# Crystals of space group P-6m2 that contain palladium, volume per atom, elastic constant C44 and elastic constant C33

The following 15 crystals of space group P-6m2 that contain palladium are listed with their volume per atom, elastic constant C44 and elastic constant C33, as calculated in MACE with MACE-MPA-0.

<table>
<tr><th>crystal</th><th>volume per atom (Å³)</th><th>C44 (GPa)</th><th>C33 (GPa)</th></tr>
<tr><td>PdPtRu2Si2</td><td>13.73</td><td>79.8</td><td>369.82</td></tr>
<tr><td>Co3Pd</td><td>12.20</td><td>70.5</td><td>354.88</td></tr>
<tr><td>Pd2Ru2SiGe</td><td>13.92</td><td>60.2</td><td>383.88</td></tr>
<tr><td>Mn6PdIr</td><td>12.50</td><td>57.5</td><td>168.89</td></tr>
<tr><td>Co5Pd3</td><td>12.79</td><td>50.5</td><td>307.02</td></tr>
<tr><td>AuPd2Sn</td><td>18.51</td><td>49.4</td><td>179.14</td></tr>
<tr><td>Ni2Pd2SiGe</td><td>13.10</td><td>45.7</td><td>204.83</td></tr>
<tr><td>MnFe2Pd</td><td>12.49</td><td>36.5</td><td>274.34</td></tr>
<tr><td>Pd4SiGe</td><td>14.87</td><td>30.6</td><td>183.08</td></tr>
<tr><td>In2Ni3Pd</td><td>16.68</td><td>30.6</td><td>178.39</td></tr>
<tr><td>Ag3Pd3Sn2</td><td>17.82</td><td>22.3</td><td>148.72</td></tr>
<tr><td>Th2Au3Pd</td><td>22.68</td><td>15.4</td><td>107.96</td></tr>
<tr><td>Au3Pd3Sn2</td><td>18.00</td><td>15.0</td><td>150.37</td></tr>
<tr><td>In3Pd8Bi</td><td>17.75</td><td>10.8</td><td>194.62</td></tr>
<tr><td>NiAuPd2Ge2</td><td>15.32</td><td>10.5</td><td>151.73</td></tr>
</table>

Crystals with a higher elastic constant C33 mostly have a smaller volume per atom. Compare Pd2Ru2SiGe and Mn6PdIr: elastic constant C33 383.88 GPa against 168.89 GPa, volume per atom 13.92 Å³ against 12.50 Å³. Here the higher elastic constant C33 comes with a volume per atom that is larger. Compared with MnFe2Pd, PdPtRu2Si2 too has the higher elastic constant C33 (369.82 GPa against 274.34 GPa) but a volume per atom that is larger (13.73 Å³ against 12.49 Å³). Volume per atom: maximum 22.68 Å³ (Th2Au3Pd), minimum 12.20 Å³ (Co3Pd).